The following table contains minimum direct gap, volume per atom and formation energy for 14 crystals of space group R-3m. The values were calculated with the unnamed plane-wave code at the r2SCAN+rVV10 level.

```
crystal	minimum direct gap (eV)	volume per atom (Å³)	formation energy (eV/atom)
Pb2SeS	0.576	27.55	-0.703
As2Te2Se	0.651	26.63	-0.048
MgGa2Se4	0.785	24.01	-0.914
Sc2SnTe4	0.829	30.73	-1.049
Bi2TeSe2	0.963	30.84	-0.347
Cu3AgO2	1.003	13.87	-0.433
Sc2GeTe4	1.157	29.10	-0.984
Sc2PbTe4	1.194	31.32	-1.110
Sc2TeSe2	1.731	26.35	-1.731
MgAl2Se4	1.744	23.96	-1.130
SnI2	1.976	40.69	-0.795
BaNiF6	2.209	13.18	-2.819
MgZnO2	3.740	9.43	-2.306
BaI2	4.251	50.51	-2.269
```

The highest formation energy in the table is found for As2Te2Se (-0.048 eV/atom), the lowest for BaNiF6 (-2.819 eV/atom). Where the minimum direct gap is larger, the formation energy is, as a rule, lower. This tendency is not followed by Cu3AgO2 and MgGa2Se4. Although Cu3AgO2 has the larger minimum direct gap (1.003 eV against 0.785 eV), its formation energy is higher (-0.433 eV/atom against -0.914 eV/atom).